What follows are the calculated band gaps of 17 crystals that contain iodine. The method was HSE06@PBE, and the program was GPAW. A separate method, r2SCAN+D3(BJ), was used to relax the structures first. The mean atomic mass comes from the formula alone, not from the calculations.

| crystal | band gap (eV) | mean atomic mass (u) |
|---|---|---|
| LaIO (P4/nmm) | 5.2 | 93.9 |
| LaI3 (R-3) | 4.6 | 129.9 |
| ZnI2 (P4_2/nmc) | 3.4 | 106.4 |
| InI3 (P2_1/c) | 3.0 | 123.9 |
| ZrI4 (P2/c) | 3.0 | 119.8 |
| PbI2 (P3m1) | 2.9 | 153.7 |
| MgZnI4 (P2/m) | 2.9 | 99.5 |
| AsI3 (P6_3) | 2.7 | 113.9 |
| PI3 (R-3) | 2.6 | 102.9 |
| SbI3 (R-3) | 2.6 | 125.6 |
| BiSbI6 (P312) | 2.5 | 136.5 |
| BiIO (P4/nmm) | 2.3 | 117.3 |
| SbI3Cl8 (P-1) | 2.1 | 65.5 |
| SI (Aea2) | 2.0 | 79.5 |
| SeI (Aea2) | 1.7 | 102.9 |
| TeI (Aea2) | 1.4 | 127.2 |
| SbTeI (P2_1/c) | 1.4 | 125.4 |

In SI 2.0 eV, SeI 1.7 eV, TeI 1.4 eV, a single element moves down its group. The band gap drops steadily along the way. There is no clear link between the band gap and the mean atomic mass in these crystals.